All Young's modulus and density of states near the Fermi level values for the 13 crystals of four elements below were calculated in the unnamed code at the PBE+D3(BJ) level.

| crystal | Young's modulus (GPa) | DOS within 0.2 eV of the Fermi level (states/eV per atom) |
|---|---|---|
| TaBiSe2S2 (P3m1) | 44.65 | 0.7 |
| TaSn2SeS5 (Cm) | 51.09 | 0.2 |
| TiGePTe2 (R3m) | 52.33 | 0.4 |
| ZrHf2Te3Se3 (P3m1) | 56.55 | 0.2 |
| ZrHfTe2Se2 (P2/m) | 57.48 | 0.2 |
| NbSnSe2S2 (P3m1) | 61.55 | 0.4 |
| ZrWTe2S2 (P-6m2) | 61.67 | 0.5 |
| ZrTiTe2N (R3m) | 63.47 | 0.4 |
| PtMoTe2Se2 (P3m1) | 68.28 | 0.5 |
| Re2TeSe2S (P3m1) | 68.44 | 0.8 |
| TaMoSe2S2 (P-6m2) | 87.95 | 0.4 |
| ReWTeS3 (P3m1) | 101.67 | 0.3 |
| Na2SiPbO4 (Pmmm) | 109.52 | 0.2 |

The density of states near the Fermi level and the Young's modulus show no clear relation to each other in this table. At one end of the range stands Na2SiPbO4, whose Young's modulus of 109.52 GPa is the highest in the table, and at the other end TaBiSe2S2, with 44.65 GPa.